Using VASP with PBE, we obtained the net spin moment per atom and surface energy of 15 films that contain iron, listed in the table below.

```json
[
  {"crystal": "FeCo3B2(110)", "crystal structure": "Fmm2", "film": "5.5 Å", "net moment per atom (μB)": 0.949, "surface energy (J/m²)": 2.6},
  {"crystal": "FeCoB(110)", "crystal structure": "Fmmm", "film": "7.2 Å", "net moment per atom (μB)": 1.066, "surface energy (J/m²)": 2.5},
  {"crystal": "Fe4Ni(010)", "crystal structure": "Fmmm", "film": "8.0 Å", "net moment per atom (μB)": 2.233, "surface energy (J/m²)": 2.2},
  {"crystal": "AlFe2Co3(110)", "crystal structure": "P4/mmm", "film": "6.1 Å", "net moment per atom (μB)": 1.587, "surface energy (J/m²)": 2.2},
  {"crystal": "Fe2Ni(0001)", "crystal structure": "P-3m1", "film": "9.8 Å", "net moment per atom (μB)": 2.057, "surface energy (J/m²)": 2.2},
  {"crystal": "MnFeCo2(010)", "crystal structure": "Immm", "film": "8.1 Å", "net moment per atom (μB)": 2.373, "surface energy (J/m²)": 2.1},
  {"crystal": "Fe3Si(111)", "crystal structure": "Cu3Au type", "film": "4.1 Å", "net moment per atom (μB)": 1.686, "surface energy (J/m²)": 1.9},
  {"crystal": "TaFeN2(11-20)", "crystal structure": "P-6m2", "film": "7.4 Å", "net moment per atom (μB)": 0.712, "surface energy (J/m²)": 1.6},
  {"crystal": "FePd3(110)", "crystal structure": "Pmmm", "film": "6.7 Å", "net moment per atom (μB)": 1.046, "surface energy (J/m²)": 1.4},
  {"crystal": "Fe2As(100)", "crystal structure": "P4/nmm", "film": "3.7 Å", "net moment per atom (μB)": 1.611, "surface energy (J/m²)": 1.1},
  {"crystal": "CsFeMoP2(100)", "crystal structure": "I-4m2", "film": "5.9 Å", "net moment per atom (μB)": 0.444, "surface energy (J/m²)": 0.9},
  {"crystal": "Fe2TeO6(001)", "crystal structure": "P4_2/mnm", "film": "13.4 Å", "net moment per atom (μB)": 0.813, "surface energy (J/m²)": 0.9},
  {"crystal": "La2ScFeO6(11-20)", "crystal structure": "P-6m2", "film": "5.7 Å", "net moment per atom (μB)": 0.367, "surface energy (J/m²)": 0.6},
  {"crystal": "Na2FeCoF6(110)", "crystal structure": "C2/m", "film": "8.9 Å", "net moment per atom (μB)": 0.700, "surface energy (J/m²)": 0.5},
  {"crystal": "Rb2LiFeF6(11-20)", "crystal structure": "P-3m1", "film": "6.1 Å", "net moment per atom (μB)": 0.500, "surface energy (J/m²)": 0.2}
]
```

In most pairs of crystals, the one with the larger net spin moment per atom also has the higher surface energy. MnFeCo2(010) and FeCo3B2(110) go against this tendency. MnFeCo2(010) has the larger net spin moment per atom (2.373 μB against 0.949 μB), yet its surface energy, 2.1 J/m², is lower than that of FeCo3B2(110), 2.6 J/m². The net spin moment per atom barely separates AlFe2Co3(110) (1.587 μB) from Fe2As(100) (1.611 μB), while the surface energy does: 2.2 J/m² against 1.1 J/m². The net spin moment per atom spans from 0.367 μB for La2ScFeO6(11-20) to 2.373 μB for MnFeCo2(010).